### Calculated density and maximum atomic spin moment of crystals of four elements

This table contains density and maximum atomic spin moment of 12 crystals of four elements. The values come from PBE calculations run in VASP 6.6.1.

| crystal | density (g/cm³) | max. spin moment of an atom (μB) |
|---|---|---|
| Cr2W2P3N (P3m1) | 9.485 | 1.9 |
| BaTiAl4Au4 (P4mm) | 8.693 | 0.7 |
| MnFeCo3Ni3 (P-4m2) | 8.623 | 2.9 |
| NbCrMo4N6 (P3m1) | 8.521 | 1.3 |
| Fe2CuPdN (P4/mmm) | 8.438 | 2.6 |
| Fe3Co2NiSn6 (Cmmm) | 8.278 | 2.1 |
| LiFe3Co3Ge4 (R3m) | 7.688 | 1.9 |
| SrHfFe2O6 (R32) | 7.092 | 2.7 |
| CaHfFe2O6 (R32) | 6.640 | 2.7 |
| Mn2FeSiC (P4/mmm) | 6.574 | 1.1 |
| NiSnP2O8 (C2/m) | 4.373 | 1.6 |
| MnZnCrAl9 (P-6m2) | 3.609 | 1.6 |

In this table, maximum atomic spin moment and density appear unrelated. The densities here come from PBE, which usually gives slightly larger volumes than measured and therefore slightly lower densities.